## Mean nearest-neighbour distance and density of crystals of space group Imm2 that contain tellurium

The table holds 17 crystals of space group Imm2 that contain tellurium. It lists their mean nearest-neighbour distance and density. UPET 0.3.1 was used to compute these with PET-MAD-S 1.6. The mean atomic mass is not a calculated result. It follows from the formula.

```
crystal      mean nearest-neighbour distance (Å)  mean atomic mass (u)  density (g/cm³)
Mg3TeSeS                                   2.568                  51.9            3.161
MgCd2Te2S                                  2.626                  89.4            4.826
MgZnCdTe3                                  2.734                  97.5            5.005
GeAs2Te2S2                                 2.435                  77.4            5.088
Zn3TeSeS                                   2.446                  72.5            5.130
Cd5TeSeS3                                  2.596                  86.5            5.162
ScGeBiTe2S2                                2.583                  92.3            5.414
Zn4CdTeSe4                                 2.503                  81.7            5.438
Cd3Te2Se                                   2.724                 111.9            5.627
ZnCd2Te3                                   2.712                 112.2            5.678
ZnCdCuTe3                                  2.630                 104.0            5.895
Cu2SnTe3                                   2.612                 104.8            6.053
Cd2HgTe2Se                                 2.762                 126.6            6.324
Zn3Hg2Te4Se                                2.662                 118.7            6.572
HfReTe2S2                                  2.531                 114.0            7.698
Hg3Te2Se                                   2.743                 156.0            7.719
Hg2SnTeSe2                                 2.877                 134.2            8.363
```

Hg2SnTeSe2 has the largest mean nearest-neighbour distance in the table, at 2.877 Å. GeAs2Te2S2 has the smallest, at 2.435 Å. Crystals with a higher mean atomic mass mostly have a larger mean nearest-neighbour distance as well. This is a tendency, not a strict rule. HfReTe2S2 and MgCd2Te2S go against this tendency. HfReTe2S2 has the higher mean atomic mass, 114.0 u against 89.4 u. Yet its mean nearest-neighbour distance is smaller, 2.531 Å against 2.626 Å.